The table lists lattice parameter a, Debye temperature and shear modulus for 14 crystals of space group Cmmm that contain oxygen, all calculated with rigid-ion Morse in LAMMPS.

| crystal | a (Å) | elastic Debye temperature (K) | shear modulus (GPa) |
|---|---|---|---|
| Ba2CaTi3O9 | 5.6047 | 581.27 | 88.7 |
| Ba2SrTi3O9 | 5.6281 | 563.00 | 89.3 |
| Ba2SrSn3O9 | 5.8098 | 502.17 | 91.7 |
| BaCa2Ti3O9 | 5.5320 | 649.50 | 94.2 |
| Ba2SrZr2SnO9 | 5.8737 | 541.09 | 98.3 |
| Zr2TiSiO8 | 6.3902 | 752.60 | 122.9 |
| TiSnO4 | 6.5277 | 691.44 | 124.4 |
| GeSn3O8 | 6.5835 | 637.91 | 127.5 |
| TiSiO4 | 6.1230 | 879.49 | 128.7 |
| GeSnO4 | 6.3929 | 682.99 | 136.7 |
| TiGeO4 | 6.3226 | 821.23 | 146.4 |
| Si3GeO8 | 6.0649 | 925.18 | 149.5 |
| SiGeO4 | 6.0886 | 867.11 | 150.4 |
| ZrGe3O8 | 6.2998 | 769.74 | 150.4 |

As a rule, though with exceptions, the shear modulus is higher in crystals whose Debye temperature is higher. Compared with ZrGe3O8, TiSiO4 has a higher Debye temperature, 879.49 K against 769.74 K, and nevertheless a lower shear modulus, 128.7 GPa against 150.4 GPa. Those that contain barium, 5 in number, average a shear modulus of 92.4 GPa. For the other crystals the mean is 137.4 GPa. Down one group of the periodic table: TiSiO4 128.7 GPa, TiGeO4 146.4 GPa, TiSnO4 124.4 GPa. The shear modulus neither rises nor falls all the way. Although BaCa2Ti3O9 and GeSn3O8 hardly differ in Debye temperature (649.50 K versus 637.91 K), their shear modulus values, 94.2 GPa and 127.5 GPa, are clearly different.